Hydrogen interstitials: maximum gap near the Fermi level and defect formation energy

Calculated values of maximum gap near the Fermi level and defect formation energy are given below for 9 hydrogen interstitials. All calculations used r2SCAN and were run in VASP.

```
crystal,crystal structure,defect,max. gap near the Fermi level (eV),defect formation energy (eV)
AlGaO3,R32,"H interstitial, cell of 41 atoms",4.8,4.069
ThCl4,I4_1/amd,"H interstitial, cell of 31 atoms",4.2,2.839
BeSiN2,I-42d,"H interstitial, cell of 33 atoms",3.2,3.625
MgGaInO4,R3m,"H interstitial, cell of 29 atoms",2.5,1.873
CaI2,Pnnm,"H interstitial, cell of 25 atoms",1.8,2.183
In2O3,R-3c,"H interstitial, cell of 41 atoms",1.7,1.072
HfSiC2,R3m,"H interstitial, cell of 29 atoms",1.5,0.998
CrPb2O5,C2/m,"H interstitial, cell of 33 atoms",1.0,-0.012
Al3GaInP5,R3m,"H interstitial, cell of 31 atoms",1.0,1.954
```

A larger maximum gap near the Fermi level tends to go with a higher defect formation energy, although not in every case. Compare the H interstitial in In2O3 with the H interstitial in Al3GaInP5: maximum gap near the Fermi level 1.7 eV against 1.0 eV, defect formation energy 1.072 eV against 1.954 eV. Here the larger maximum gap near the Fermi level comes with a lower defect formation energy, contrary to the tendency. The defect formation energy ranges from -0.012 eV for the H interstitial in CrPb2O5 to 4.069 eV for the H interstitial in AlGaO3.